Listed below are 7 crystals of three elements together with their transverse speed of sound, mean nearest-neighbour distance, Young's modulus and density. Each value comes from a calculation with SevenNet-l3i5 in SevenNet 0.13.0.

```json
[
  {"crystal": "MnGa2O4 (spinel)", "transverse speed of sound (km/s)": 3.0, "mean nearest-neighbour distance (Å)": 2.0377, "Young's modulus (GPa)": 136.6, "density (g/cm³)": 5.4},
  {"crystal": "In3Te2S (P-3m1)", "transverse speed of sound (km/s)": 1.6, "mean nearest-neighbour distance (Å)": 2.9938, "Young's modulus (GPa)": 42.6, "density (g/cm³)": 6.2},
  {"crystal": "InAlN2 (P-4m2)", "transverse speed of sound (km/s)": 3.8, "mean nearest-neighbour distance (Å)": 1.9907, "Young's modulus (GPa)": 196.3, "density (g/cm³)": 5.4},
  {"crystal": "ZrGeO4 (Pc)", "transverse speed of sound (km/s)": 3.8, "mean nearest-neighbour distance (Å)": 1.8884, "Young's modulus (GPa)": 213.0, "density (g/cm³)": 5.7},
  {"crystal": "Al4P3N (P-43m)", "transverse speed of sound (km/s)": 3.8, "mean nearest-neighbour distance (Å)": 2.1197, "Young's modulus (GPa)": 96.6, "density (g/cm³)": 2.5},
  {"crystal": "TiVN2 (P4/mmm)", "transverse speed of sound (km/s)": 3.9, "mean nearest-neighbour distance (Å)": 2.0936, "Young's modulus (GPa)": 230.3, "density (g/cm³)": 5.7},
  {"crystal": "GaInO3 (P6_3/mmc)", "transverse speed of sound (km/s)": 3.3, "mean nearest-neighbour distance (Å)": 2.0156, "Young's modulus (GPa)": 185.0, "density (g/cm³)": 6.4}
]
```

The highest transverse speed of sound in the table belongs to TiVN2 (3.9 km/s), and the lowest belongs to In3Te2S (1.6 km/s). The transverse speed of sound and the Young's modulus mostly move in the same direction. A crystal with a higher transverse speed of sound usually also has a higher Young's modulus. Compare Al4P3N and GaInO3: the transverse speed of sound is higher for Al4P3N (3.8 km/s as opposed to 3.3 km/s), yet the Young's modulus of Al4P3N is lower, at 96.6 GPa against 185.0 GPa.